The table below lists the mean nearest-neighbour distance, minimum direct gap and ionisation energy of 14 films that contain tellurium. All values were calculated with PBE in GPAW 26.7.0.

```
crystal           crystal structure                    film  mean nearest-neighbour distance (Å)  minimum direct gap (eV)  ionisation energy (eV)
GeTe(100)                      Pnma                  18.0 Å                                2.789                      0.7                   4.309
HgTe(110)               zinc blende                   7.1 Å                                2.825                      0.7                   4.974
MgTe(10-10)                wurtzite                  16.0 Å                                2.773                      2.4                   5.817
LiGaTe2(110)                  I-42d                   6.8 Å                                2.619                      1.8                   5.564
Cd2TeSe(110)                      –  9 Å, Te at the surface                                2.667                      1.2                   5.250
CdSn2Te2Se(010)              P2_1/m                   8.8 Å                                2.827                      1.0                   4.757
LiInTe2(110)                  I-42d                  11.5 Å                                2.758                      1.7                   5.610
AlCuTe2(11-20)                 R-3m                   8.0 Å                                2.483                      2.0                   5.252
GaInTeSe(100)                    C2                   4.2 Å                                2.672                      1.5                   5.288
SnPb2TeS2(11-20)               P3m1                   6.5 Å                                2.710                      0.7                   4.411
PbTe(001)                 rock salt                   9.8 Å                                3.182                      0.9                   4.595
AlAgTeSe(010)                    Cc                   4.4 Å                                2.505                      2.7                   5.943
InAuTe2(11-20)                  R3m                   6.9 Å                                2.737                      0.5                   4.767
Zn3Te2S(100)                  I-4m2                   6.3 Å                                2.478                      1.4                   5.224
```

Among these crystals, the minimum direct gap is largest for AlAgTeSe(010) (2.7 eV) and smallest for InAuTe2(11-20) (0.5 eV). When the crystals are compared, those with a larger minimum direct gap usually also show a higher ionisation energy, though there may be exceptions. GeTe(100) departs from this tendency: its minimum direct gap is larger than that of InAuTe2(11-20) (0.7 eV against 0.5 eV), yet its ionisation energy is lower (4.309 eV against 4.767 eV).